Calculations with PET-MAD-S 1.6 in UPET were carried out for 11 crystals of space group P3m1 that contain nitrogen, and the resulting lattice parameter a and formation energy are tabulated below.

```
crystal     a (Å)  formation energy (eV/atom)
NbAl2WN4     3.04                       -0.96
ScAlGaN3     3.02                       -1.26
YGa2InN4     3.42                       -0.66
AlGa5N6      3.16                       -0.84
Ga3SbN2      3.17                       -0.30
Al2GaBN4     3.00                       -1.07
GaBiN2       3.31                        0.25
In6SbAs3N2   4.06                       -0.02
GaIn3N4      3.45                       -0.21
Al5InN6      3.17                       -1.33
TaAl2WN4     3.04                       -0.95
```

The lattice parameter a mostly increases along with the formation energy. This does not hold for NbAl2WN4 and Al5InN6. The formation energy of NbAl2WN4 is higher, -0.96 eV/atom against -1.33 eV/atom, while its lattice parameter a is smaller, 3.04 Å against 3.17 Å. In6SbAs3N2 has the largest lattice parameter a of the table, 4.06 Å, and Al2GaBN4 the smallest, 3.00 Å. Averaged over the 4 crystals that contain indium, the lattice parameter a is 3.52 Å. Over the other crystals it is 3.11 Å.